Computed Debye temperature, shear modulus and density of crystals of space group Cmc2_1

This table gives the Debye temperature, shear modulus and density of 11 crystals of space group Cmc2_1. Every value was computed with PET-OMat-S using UPET.

```
crystal,elastic Debye temperature (K),shear modulus (GPa),density (g/cm³)
ZrTi3Si4,582.1,89.4,4.6
Pd3PtSi4,349.4,57.6,8.6
Li2La2Si2Sn,319.5,36.6,4.8
Al2InAs3,314.1,33.4,4.3
Pd3PtSi2Ge2,310.0,50.9,9.3
Na6ZnSe2S2,244.1,12.1,2.7
MgCd2Se2S,210.9,16.0,4.4
Ag2SiTe3,161.2,12.8,5.5
Ag2GeTe3,150.1,11.7,5.8
Ag2SnTe3,140.6,10.7,5.8
CsKTe3,107.3,5.4,4.2
```

- As a rule, though not always, the entries with a higher shear modulus also show a higher Debye temperature.
- Consider Pd3PtSi2Ge2 and Li2La2Si2Sn. Although the shear modulus of Pd3PtSi2Ge2 is higher (50.9 GPa against 36.6 GPa), its Debye temperature is lower: 310.0 K against 319.5 K.
- Along the series Ag2SiTe3 161.2 K, Ag2GeTe3 150.1 K, Ag2SnTe3 140.6 K, only one element changes, moving down its group, and the Debye temperature falls at each step.
- Averaged over the 4 crystals that contain tellurium, the Debye temperature is 139.8 K. For the rest, it is 332.9 K.